This table collects 9 crystals that contain antimony. Their densities were calculated with CP2K 2026.2 at the PBE level. Unlike the other columns, the mean atomic mass is worked out from the formula alone.

| crystal | mean atomic mass (u) | density (g/cm³) |
|---|---|---|
| CoSb2 (P2_1/c) | 100.82 | 8.0 |
| Zr2Co2SbAs (R3m) | 82.83 | 7.7 |
| AlCu2Sb (Pmn2_1) | 68.96 | 6.6 |
| YCd4SbO4 (P4/mmm) | 72.43 | 6.4 |
| Ba4Zn2Bi3Sb (Cm) | 142.88 | 6.1 |
| GaBSbN3 (P3m1) | 40.72 | 5.9 |
| GaIn2Sb3 (P3m1) | 110.77 | 5.3 |
| AlGa2Sb3 (Imm2) | 88.62 | 4.9 |
| AlIn3SbP3 (Pmm2) | 73.27 | 4.4 |

If you compare density with mean atomic mass row by row, no consistent trend shows up. If you split the table, the 3 crystals that contain aluminium come to a mean density of 5.3 g/cm³, compared with 6.6 g/cm³ for the rest. The density spans from 4.4 g/cm³ for AlIn3SbP3 up to 8.0 g/cm³ for CoSb2.